**Results for crystals with the cubic perovskite structure that contain oxygen: Debye temperature, density and band gap**

We consider 7 crystals with the cubic perovskite structure that contain oxygen. Their Debye temperature, density and band gap were computed in CP2K 2026.2 at the rev-vdW-DF2 level and are listed below.

| crystal | elastic Debye temperature (K) | density (g/cm³) | band gap (eV) |
|---|---|---|---|
| CaGeO3 | 728.92 | 4.9 | 0.201 |
| SrZrO3 | 579.38 | 5.2 | 3.264 |
| SrGeO3 | 645.97 | 6.0 | 0.000 |
| SrSnO3 | 528.40 | 6.0 | 0.701 |
| BaGeO3 | 562.80 | 6.7 | 0.000 |
| SrHfO3 | 517.13 | 7.5 | 3.770 |
| SrTaO3 | 468.32 | 8.0 | 0.000 |

At the top of the range lies CaGeO3, with a Debye temperature of 728.92 K. At the bottom lies SrTaO3, with 468.32 K. The Debye temperature and the density tend to move in opposite directions. Where the Debye temperature is higher, the density is mostly lower. Compare SrGeO3 and SrZrO3. The Debye temperature of SrGeO3 is higher, at 645.97 K against 579.38 K. Yet its density is higher: 6.0 g/cm³ against 5.2 g/cm³. We may divide the table into two groups. The 3 crystals that contain germanium have a mean Debye temperature of 645.90 K. The others have one of 523.31 K.